This table gives the electron affinity, minimum direct gap and ionisation energy of 13 films with (110) faces. All values were calculated with LDA using CP2K. Before these calculations, I relaxed all structures with PBEsol.

| crystal | crystal structure | film | electron affinity (eV) | minimum direct gap (eV) | ionisation energy (eV) |
|---|---|---|---|---|---|
| YN(110) | rock salt | 3.4 Å | 2.168 | 0.9 | 3.0 |
| YScN2(110) | P4/mmm | 4.7 Å | 2.930 | 0.2 | 3.2 |
| YAl2N3(110) | Cmc2_1 | 5.0 Å | 1.987 | 1.8 | 3.8 |
| Ge(110) | Ia-3 | 4.9 Å, H-capped | 3.144 | 1.5 | 4.6 |
| Al7Sb2As5(110) | – | 14 Å, Sb at the surface | 4.572 | 1.0 | 4.9 |
| InAs(110) | zinc blende | 10.8 Å | 4.355 | 0.6 | 4.9 |
| ZrGeTe4(110) | Cmc2_1 | 7.7 Å | 4.436 | 0.5 | 5.0 |
| InCuTe2(110) | I-42d | 4.4 Å | 4.078 | 1.0 | 5.0 |
| AgAsPI(110) | Pmm2 | 5.5 Å | 4.773 | 0.3 | 5.1 |
| InAlN2(110) | I-42d | 8.3 Å | 4.647 | 1.0 | 5.6 |
| ZnS(110) | zinc blende | 11.4 Å | 3.797 | 2.3 | 6.1 |
| Cs2InAgF6(110) | Fm-3m | 12.7 Å | 4.441 | 1.9 | 6.3 |
| CdF2(110) | fluorite | 15.2 Å | 5.199 | 2.8 | 7.8 |

In general, the electron affinity is larger where the ionisation energy is higher, though not in every case. For ZnS(110) and Al7Sb2As5(110), the trend is reversed: ZnS(110) has the higher ionisation energy of the two (6.1 eV and 4.9 eV), but the electron affinity of ZnS(110) (3.797 eV) is smaller than that of Al7Sb2As5(110) (4.572 eV).